A worked example: outward shift of the neighbours and maximum shift of a host atom in point defects in crystals that contain oxygen

Each row of the table is one of 12 point defects in crystals that contain oxygen, and the columns give the outward shift of the neighbours and maximum shift of a host atom. These values were obtained by calculation with MACE-MPA-0 in MACE.

| crystal | crystal structure | defect | mean outward shift of neighbours (Å) | max. shift of a host atom (Å) |
|---|---|---|---|---|
| Hf2GeSnO8 | Pmmm | Hf vacancy (site 2 of 3), cell of 23 atoms | 0.1 | 0.20 |
| Li2MgMn3O8 | R-3m | Li-on-Mn antisite, cell of 28 atoms | 0.1 | 0.14 |
| SrGeO3 | cubic perovskite | Sr vacancy, cell of 39 atoms | 0.1 | 0.10 |
| SiGeN2O | Cm | Ge-on-Si antisite, cell of 30 atoms | 0.1 | 0.17 |
| MgSiO3 | R32 | Mg vacancy, cell of 39 atoms | 0.1 | 0.31 |
| WO3 | P4/mmm | O vacancy (site 2 of 2), −1% biaxial strain in the (001) plane, cell of 31 atoms | 0.0 | 0.36 |
| RbLaRu2O6 | P4/mmm | O vacancy (site 1 of 3), cell of 29 atoms | 0.0 | 0.24 |
| Mg2Al3GaO8 | C2/m | O vacancy (next to 2 Al, 1 Ga and 1 Mg), cell of 27 atoms | -0.1 | 0.76 |
| IrO2 | rutile | O vacancy, cell of 23 atoms | -0.2 | 0.25 |
| Ir3WO8 | Cmmm | O vacancy (site 1 of 3), cell of 23 atoms | -0.4 | 0.65 |
| LaCuO2 | R-3m | O vacancy, −1.5% biaxial strain in the (0001) plane, cell of 27 atoms | -0.4 | 0.40 |
| GaInCu2O4 | P-3m1 | O vacancy (next to 1 Cu), cell of 31 atoms | -0.5 | 0.49 |

There is a tendency here, though not a strict law. A larger outward shift of the neighbours generally goes with a smaller maximum shift of a host atom. The trend breaks for the O vacancy in Mg2Al3GaO8 and the O vacancy in LaCuO2: the O vacancy in Mg2Al3GaO8 has a larger outward shift of the neighbours (-0.1 Å, against -0.4 Å for the O vacancy in LaCuO2), but the maximum shift of a host atom of the O vacancy in Mg2Al3GaO8 is larger, at 0.76 Å against 0.40 Å.

A second case worth looking at involves the Mg vacancy in MgSiO3 and the O vacancy in RbLaRu2O6. Here the Mg vacancy in MgSiO3 has the larger outward shift of the neighbours, with 0.1 Å against 0.0 Å for the O vacancy in RbLaRu2O6. Its maximum shift of a host atom, however, is larger, at 0.31 Å compared with 0.24 Å for the O vacancy in RbLaRu2O6. The 3 crystals that contain germanium have a mean maximum shift of a host atom of 0.16 Å. For the others the mean is 0.40 Å. Of all the crystals listed, the O vacancy in Mg2Al3GaO8 has the largest maximum shift of a host atom and the Sr vacancy in SrGeO3 the smallest maximum shift of a host atom, with 0.76 Å and 0.10 Å.